Crystals of space group I-4m2 and their volume per atom and density

The volume per atom and density of 16 crystals of space group I-4m2 were computed with PET-MAD-S 1.6 in UPET. The table collects the results. The mean atomic mass needs no calculation. It follows from the formula.

```
crystal,volume per atom (Å³),density (g/cm³),mean atomic mass (u)
TiWO4,11.1,7.36,49.28
GaIn2N3,14.1,6.71,56.90
ScGeBiTe4,32.1,6.19,119.57
AlIn2N3,13.7,6.05,49.77
Cd2HgS3,25.6,5.63,86.93
ScInGeSe4,24.2,5.37,78.33
ZrTiSe4,24.3,5.18,75.83
Al3Ga5N8,11.0,5.10,33.85
Zn2CdSeS2,22.5,4.76,64.38
GaSnSbS4,22.2,4.68,62.63
AlIn2P3,23.9,4.05,58.26
Al2GaAsP2,21.2,3.40,43.43
Si4Sn,22.8,3.37,46.21
Mg3Be2Se4S,21.7,3.37,43.89
Al5As3P2,21.9,3.19,42.16
KAlF4,15.3,2.58,23.68
```

The volume per atom and the mean atomic mass tend to rise together. Compare Al5As3P2 and AlIn2N3. The volume per atom is 21.9 Å³ for Al5As3P2 and 13.7 Å³ for AlIn2N3. The mean atomic mass of Al5As3P2, 42.16 u, is nevertheless lower than that of AlIn2N3, 49.77 u.

Al2GaAsP2 and TiWO4 likewise depart from the trend. Of the two, Al2GaAsP2 has the larger volume per atom (21.2 Å³ and 11.1 Å³). The mean atomic mass of Al2GaAsP2 (43.43 u) is nonetheless lower than that of TiWO4 (49.28 u). For the 3 crystals that contain nitrogen, the mean volume per atom is 12.9 Å³, against 22.2 Å³ for the rest. The largest volume per atom in the table is that of ScGeBiTe4, 32.1 Å³. The smallest is that of Al3Ga5N8, 11.0 Å³.